## Table of mean nearest-neighbour distance and density for crystals of space group R-3m that contain oxygen

The chgnet package calculations at the CHGNet 0.3.0 level gave the mean nearest-neighbour distance and density of the 15 crystals of space group R-3m that contain oxygen listed here. Unlike the other columns, the mean atomic mass follows directly from the formula.

```
crystal      mean atomic mass (u)  mean nearest-neighbour distance (Å)  density (g/cm³)
LaNd3Zr4O14                 52.75                               2.1810             6.09
AlHgO2                      64.89                               2.1581             9.13
InCuO2                      52.59                               1.9323             6.18
TiCuO2                      35.85                               1.9160             5.14
TiVO4                       27.13                               2.0176             4.82
HfGeO4                      52.52                               2.1316             8.55
AlAgO2                      41.71                               2.1101             6.35
TaVO4                       49.31                               2.0942             8.06
ZrTiO4                      33.85                               2.1138             5.39
Co3CuPd4O8                  49.63                               1.9466             7.53
Mg5Zn2O7                    26.02                               2.1300             4.41
MgZnO2                      30.42                               2.1375             5.11
Ni3Cu2SbO8                  39.49                               1.9711             6.03
ZrHfO4                      55.62                               2.2015             8.30
CoPtO2                      71.50                               1.9552            11.05
```

The mean atomic mass does not follow the mean nearest-neighbour distance in any clear way here. For HfGeO4 and MgZnO2, the mean nearest-neighbour distance is close (2.1316 Å, 2.1375 Å), while the mean atomic mass is not (52.52 u, 30.42 u).